### Distance to the site's neighbours, gap between filled and empty levels and change in volume per atom for point defects in crystals that contain oxygen

For 10 point defects in crystals that contain oxygen we ran r2SCAN calculations in VASP 6.6.1. The table shows the resulting distance to the site's neighbours, gap between filled and empty levels and change in volume per atom.

\begin{tabular}{lrrrrr}
\hline
crystal & crystal structure & defect & mean distance to neighbours (Å) & gap between filled and empty levels (eV) & change in volume (\%) \\
\hline
BaWO4 & I4\_1/a & Mo-doped, cell of 24 atoms & 1.7766 & 4.62 & -0.13 \\
MgO & rock salt & Zn-doped, cell of 32 atoms & 2.1270 & 5.20 & 0.38 \\
MgSiO3 & C2/c & Zn-doped, cell of 40 atoms & 2.1144 & 5.26 & 0.44 \\
AlAgO2 & P6\_3/mmc & Ga-doped, cell of 32 atoms & 1.9769 & 1.80 & 1.19 \\
AlCuO2 & R-3m & Ge-doped, cell of 28 atoms & 1.9154 & 0.00 & 2.26 \\
ZrO2 & P4\_2/mnm & 12.5\% F & 2.3222 & 0.08 & 2.79 \\
GeSnO4 & P-42\_1m & Bi-doped, cell of 24 atoms & 2.1667 & 0.00 & 3.41 \\
Ba5Ta4O15 & P-3m1 & Br-doped, cell of 24 atoms & 2.5640 & 0.00 & 7.35 \\
Al2SiO5 & P-1 & Pb-doped, cell of 32 atoms & 2.2422 & 0.00 & 8.47 \\
InO & I4/mmm & 25\% Pb & 2.3126 & 0.00 & 9.65 \\
\hline
\end{tabular}

On the whole, a larger change in volume per atom goes with a smaller gap between filled and empty levels in this table. Expect some exceptions. Compare Zn-doped MgSiO3 with Mo-doped BaWO4: Zn-doped MgSiO3 has a larger change in volume per atom (0.44 % versus −0.13 %), and still its gap between filled and empty levels of 5.26 eV is larger than the 4.62 eV of Mo-doped BaWO4.